### Calculated density of states near the Fermi level, work function and surface energy of films that contain platinum

Using VASP and PBE, we calculated the density of states near the Fermi level, work function and surface energy for 10 films that contain platinum, and the table shows the results.

| crystal | crystal structure | film | DOS within 0.2 eV of the Fermi level (states/eV per atom) | work function (eV) | surface energy (J/m²) |
|---|---|---|---|---|---|
| PdPt(110) | I4_1/amd | 9.8 Å | 2.1 | 5.0 | 1.74 |
| Pt2Rh(0001) | CdI2 type | 20.4 Å | 2.0 | 5.6 | 1.33 |
| VPt2(001) | Immm | 8.4 Å | 1.3 | 5.2 | 2.18 |
| MnGaFePt(110) | F-43m | 4.2 Å | 1.3 | 4.4 | 1.51 |
| Al2CoPt(110) | P4/mmm | 4.2 Å | 0.8 | 4.9 | 1.56 |
| PtTeS(11-20) | P3m1 | 7.7 Å | 0.7 | 5.0 | 0.80 |
| NiPtTe2(10-10) | P-3m1 | 14.5 Å | 0.7 | 4.7 | 0.40 |
| NiPtGe2(010) | Pmn2_1 | 5.6 Å | 0.6 | 4.5 | 1.24 |
| PtGe2(010) | Pnnm | 15.7 Å | 0.5 | 4.5 | 1.02 |
| BaPtGe(001) | P2_13 | 13.7 Å | 0.4 | 3.0 | 0.83 |

- A higher density of states near the Fermi level mostly comes with a higher surface energy.
- The trend does not hold for NiPtTe2(10-10) and PtGe2(010). With 0.7 states/eV per atom against 0.5 states/eV per atom, NiPtTe2(10-10) is the one whose density of states near the Fermi level is higher, but its surface energy is lower (0.40 J/m² against 1.02 J/m²).
- Of all the crystals here, VPt2(001) has the highest surface energy (2.18 J/m²) and NiPtTe2(10-10) the lowest (0.40 J/m²).